Lattice parameter a and lattice parameter b computed for crystals of space group P2 that contain silicon

This file covers 14 crystals of space group P2 that contain silicon. Their lattice parameter a and lattice parameter b are results of calculations with PBEsol in CP2K, not measured values. The data set includes crystals that exist only on paper. Whether each of them can be made is not something these calculations reveal.

```
crystal	a (Å)	b (Å)
NbSiGeO6	4.771	6.4478
TiSiGeO6	5.297	5.9659
Hf2SiSnO8	4.697	5.5050
ZrSiGeO6	5.334	6.1512
WSiGeO6	4.590	6.4279
SiGeSnO6	5.395	6.0222
HfSiGeO6	5.323	6.1070
Hf2WSiO8	4.573	5.4377
ZrWSi4	4.802	6.6209
ZrMoSi4	4.800	6.6276
Hf2SiPbO8	4.723	5.6223
ZrTaVSi6	4.742	6.5936
ZrTaSi4	4.865	6.7279
ZrVSi4	4.771	6.6114
```

The lattice parameter b does not follow the lattice parameter a in any evident way within this set.